Effective electron mass and band gap computed for crystals that contain indium

For 7 crystals that contain indium, effective electron mass and band gap were computed at the PBE level with GPAW 26.7.0, as listed below. The crystal structures had been relaxed with PBE+D3(BJ) before these calculations.

| crystal | electron mass (mₑ) | band gap (eV) |
|---|---|---|
| GaInSe2 (R3m) | 0.1 | 0.34 |
| In4Se3S (P3m1) | 0.1 | 0.45 |
| Ga3InSe3S (P3m1) | 0.1 | 0.56 |
| Ga2InSe2S (Cm) | 0.1 | 0.79 |
| GaInSeS (R3m) | 0.1 | 0.77 |
| ScInO3 (P3m1) | 0.3 | 1.19 |
| AlInAg2Cl8 (P-1) | 0.6 | 1.88 |

As a rule, the entries with larger effective electron masses also show larger band gaps. The band gap is largest for AlInAg2Cl8 at 1.88 eV and smallest for GaInSe2 at 0.34 eV.